## Crystals of space group R3m: computed formation energy and density

Calculated values of the formation energy and density are reported for 16 crystals of space group R3m. All calculations were performed with Quantum ESPRESSO at the PBEsol level.

```
crystal      formation energy (eV/atom)  density (g/cm³)
Si6Ge7Sn                           0.05            4.260
Al3GaSb2As2                       -0.22            4.360
InBP2                              0.14            4.367
AlInSbP                           -0.19            4.503
AlCuSe2                           -0.51            4.815
TiCrSiC                           -0.47            5.019
MgZn2CdO4                         -1.62            5.370
Ba4GeTe4Se                        -1.41            5.393
VAlGe2                             0.12            5.714
In2AsN                             0.12            6.238
Al2Co2Cu                           0.03            6.313
ZrTi2MoN4                         -1.53            7.008
Zr3N2                             -1.54            7.063
Tl3AsSe3                          -0.26            7.913
NiCu2Ag                            0.14            9.754
TaWCN                             -0.44           15.243
```

The mean formation energy is 0.02 eV/atom for the 3 members that contain indium and -0.59 eV/atom for the remainder of the set. A clear connection between density and formation energy cannot be established from these data.